Calculated density of states near the Fermi level and Fermi velocity across crystals of two elements

Using VASP with PBEsol, we calculated the density of states near the Fermi level and Fermi velocity of 8 crystals of two elements, and the results are collected in the table. Relaxation of the structures had been done with PBE ahead of these runs.

```
crystal  structure  DOS within 0.2 eV of the Fermi level (states/eV per atom)  mean Fermi velocity (×10⁵ m/s)
Pd2Pt       I4/mmm                                                       2.10                             2.9
ZnNi     CsCl type                                                       0.60                             4.4
TiMo2         Fmmm                                                       1.06                             4.5
HfSi     NiAs type                                                       0.34                             4.6
TaMo          Cmmm                                                       0.72                             6.5
NiSi2     fluorite                                                       0.31                             6.9
W3Mo          R-3m                                                       0.50                             7.6
MgHg2       I4/mmm                                                       0.28                            10.3
```

Sorting by density of states near the Fermi level shows a tendency: the higher the density of states near the Fermi level, the lower the Fermi velocity, with some departures. Consider TiMo2 and ZnNi. Although the density of states near the Fermi level of TiMo2 is higher (1.06 states/eV per atom against 0.60 states/eV per atom), its Fermi velocity is higher: 4.5 ×10⁵ m/s against 4.4 ×10⁵ m/s. Among all entries, Pd2Pt shows the highest density of states near the Fermi level (2.10 states/eV per atom) and MgHg2 the lowest (0.28 states/eV per atom).